### Data brief: electron affinity, mean nearest-neighbour distance and layer spacing of sheets that contain oxygen

Each row is one of 6 sheets that contain oxygen. The columns give electron affinity, mean nearest-neighbour distance and layer spacing. Every value was calculated with PBE+D3(BJ), using CP2K.

| crystal | form | electron affinity (eV) | mean nearest-neighbour distance (Å) | layer spacing (Å) |
|---|---|---|---|---|
| LiIO4 | 4 layers | 7.3 | 1.8914 | 3.0444 |
| SnO2 | parallel, O over a deeper O | 6.8 | 2.1414 | 4.3358 |
| LuBiS2O | 2 layers | 4.5 | 2.4573 | 13.8237 |
| Tl2O | parallel, Tl over O | 3.9 | 2.5678 | 6.3170 |
| LaIO | 2 layers | 2.9 | 2.7618 | 9.0694 |
| As2O3 | 3 layers | 2.5 | 1.8272 | 4.3649 |

At the top of the mean nearest-neighbour distance range is LaIO, with 2.7618 Å. At the bottom is As2O3, with 1.8272 Å. The trend is positive. A larger layer spacing usually comes with a larger mean nearest-neighbour distance. LuBiS2O goes against this trend. Its layer spacing is larger than that of Tl2O, 13.8237 Å against 6.3170 Å. Yet its mean nearest-neighbour distance is smaller, 2.4573 Å against 2.5678 Å.